For 8 sheets that contain bismuth we calculated the band gap and effective electron mass with GLLB-SC, using GPAW. The results are collected in the table below. Structural relaxation had been performed separately, using PBEsol, before the properties were calculated.

| crystal | band gap (eV) | electron mass (mₑ) |
|---|---|---|
| LiBiBr4 | 4.4 | 0.43 |
| BiSb3S6 | 1.5 | 0.19 |
| Bi2Sb2Te2SeS3 | 1.6 | 0.19 |
| GeSnBi4S8 | 1.3 | 0.18 |
| GeSnBi4Se8 | 1.0 | 0.14 |
| BiSb3Se6 | 1.2 | 0.14 |
| GeSnBi4Te8 | 1.2 | 0.12 |
| BiSb3Te6 | 1.4 | 0.11 |

Crystals with a larger effective electron mass generally have a larger band gap as well. The comparison of GeSnBi4Se8 with BiSb3Te6 runs counter to this trend. Although GeSnBi4Se8 has the larger effective electron mass of the two (0.14 mₑ against 0.11 mₑ), its band gap is smaller (1.0 eV against 1.4 eV). Of the crystals considered, LiBiBr4 has the largest band gap, at 4.4 eV, whereas GeSnBi4Se8, at 1.0 eV, has the smallest.